### Calculated densities of states near the Fermi level for crystals that contain vanadium

We calculated the densities of states near the Fermi level of 9 crystals that contain vanadium with LAK, using VASP 6.6.1. The results are shown in the table below. Before these calculations, the crystal structures had been relaxed with PBE. The mean atomic mass is not a result of the calculations. It follows directly from the chemical formula.

\begin{tabular}{lrrr}
\hline
crystal & structure & mean atomic mass (u) & DOS within 0.2 eV of the Fermi level (states/eV per atom) \\
\hline
V3Pt & Pm-3n & 87.0 & 1.21 \\
VWN2 & P6\_3/mmc & 65.7 & 0.25 \\
LaVSO2 & P4/mmm & 50.8 & 0.33 \\
VMoS5 & I4mm & 43.9 & 0.64 \\
VInS2O2 & Cmmm & 43.6 & 0.27 \\
VMoB2 & I4\_1md & 42.1 & 0.40 \\
VMoO5 & Amm2 & 32.4 & 0.20 \\
V2O3 & R-3c & 30.0 & 0.34 \\
TiVCl2F6 & Fm-3m & 28.4 & 1.62 \\
\hline
\end{tabular}

If we compare the density of states near the Fermi level with the mean atomic mass, no clear pattern appears. Knowing one of them here does not tell us much about the other. The density of states near the Fermi level spans a range from 0.20 states/eV per atom for VMoO5 up to 1.62 states/eV per atom for TiVCl2F6. These are the lowest and highest values in the table. Taking the mean density of states near the Fermi level over the 4 crystals that contain oxygen gives 0.29 states/eV per atom. For the remaining crystals, the mean is 0.82 states/eV per atom. We should add that whether every one of these crystals can be made is not something these calculations reveal. Some of them are only on paper.